Calculations with PBE in VASP were carried out for 8 crystals of space group Cmc2_1 that contain carbon. The table lists the resulting formation energies. The mean atomic mass was not a result of the calculations. It followed from the chemical formula.

<table>
<tr><th>crystal</th><th>formation energy (eV/atom)</th><th>mean atomic mass (u)</th></tr>
<tr><td>GeSn3C2</td><td>0.682</td><td>75</td></tr>
<tr><td>Ag2CS3</td><td>0.125</td><td>54</td></tr>
<tr><td>Mn4CrGeC</td><td>-0.060</td><td>51</td></tr>
<tr><td>Mn4MoSiC</td><td>-0.215</td><td>51</td></tr>
<tr><td>VCr4SiC</td><td>-0.236</td><td>43</td></tr>
<tr><td>NbSi2C3</td><td>-0.003</td><td>31</td></tr>
<tr><td>Si3GeC2</td><td>0.153</td><td>30</td></tr>
<tr><td>Si5C</td><td>0.271</td><td>25</td></tr>
</table>

The upper end of the formation energy range was 0.682 eV/atom, for GeSn3C2. The lower end was -0.236 eV/atom, for VCr4SiC. The mean atomic mass and the formation energy appeared unrelated for this set.